# Crystals that contain gallium: calculated band gaps

The table below lists the band gaps of 15 crystals that contain gallium, calculated with PBEsol in FLEUR. The crystal structures used in these calculations had previously been relaxed with r2SCAN. The mean atomic mass follows from the chemical formula, so it does not depend on the calculations.

```
crystal      structure  mean atomic mass (u)  band gap (eV)
Ga2InAs3          P3m1                  79.8           0.00
Nb3Ga       Cu3Au type                  87.1           0.00
LiGaNi3Cu3        Amm2                  55.4           0.00
Zr2GaC        P6_3/mmc                  66.0           0.00
GaMo             P2_13                  82.8           0.00
GaCuS2            R-3m                  49.3           0.00
GaInAs2           P3m1                  83.6           0.00
GaGe2SbTe5          Cm                 108.3           0.17
AlGa3SbAs3         R3m                  72.8           0.22
GaInN2            P3m1                  53.1           0.30
YGaN2            P-4m2                  46.7           0.34
Sc3GaN4           C2/m                  32.6           0.51
GaInP2            P3m1                  61.6           0.57
ScGaN2            R-3m                  35.7           1.34
GaAl3N4          P-43m                  25.8           3.32
```

For most pairs of crystals, the one with the higher mean atomic mass has the smaller band gap. The trend does not hold for AlGa3SbAs3 and GaCuS2. Although the mean atomic mass of AlGa3SbAs3 is higher, at 72.8 u compared with 49.3 u, its band gap is larger: 0.22 eV against 0.00 eV. A further exception is GaGe2SbTe5 against Ga2InAs3: its mean atomic mass is higher (108.3 u against 79.8 u), yet its band gap is larger (0.17 eV against 0.00 eV).